This entry records calculated density of states near the Fermi level and work function for 11 films with (110) faces. All values were obtained with PBE as implemented in CP2K 2026.2. The structures used here are those obtained from a relaxation with LDA.

| crystal | crystal structure | film | DOS within 0.2 eV of the Fermi level (states/eV per atom) | work function (eV) |
|---|---|---|---|---|
| HfC(110) | rock salt | 6.5 Å | 0.2 | 3.204 |
| HfTi2(110) | C2/m | 5.7 Å | 1.2 | 3.310 |
| TiMo(110) | C2/m | 9.8 Å | 1.2 | 3.680 |
| LuPtBi(110) | half-Heusler | 6.9 Å | 0.3 | 3.769 |
| Hf2Cu(110) | I4/mmm | 6.6 Å | 1.3 | 4.020 |
| W2Mo(110) | Cmme | 3.8 Å | 1.1 | 4.179 |
| MoSiGe(110) | I4mm | 9.1 Å | 0.5 | 4.352 |
| TiWSi4(110) | F222 | 8.0 Å | 0.5 | 4.405 |
| NbNiSi(110) | half-Heusler | 5.9 Å | 0.6 | 4.593 |
| MnIr(110) | P4/mmm | 3.7 Å | 1.5 | 4.970 |
| AlIr(110) | CsCl type | 8.4 Å | 0.4 | 5.149 |

Of the crystals in the table, AlIr(110) has the largest work function (5.149 eV) and HfC(110) the smallest (3.204 eV). The work function and the density of states near the Fermi level do not appear to be related in any clear way here. Taking the 3 crystals that contain hafnium as a group gives a mean work function of 3.511 eV, compared with 4.387 eV for the rest of the table.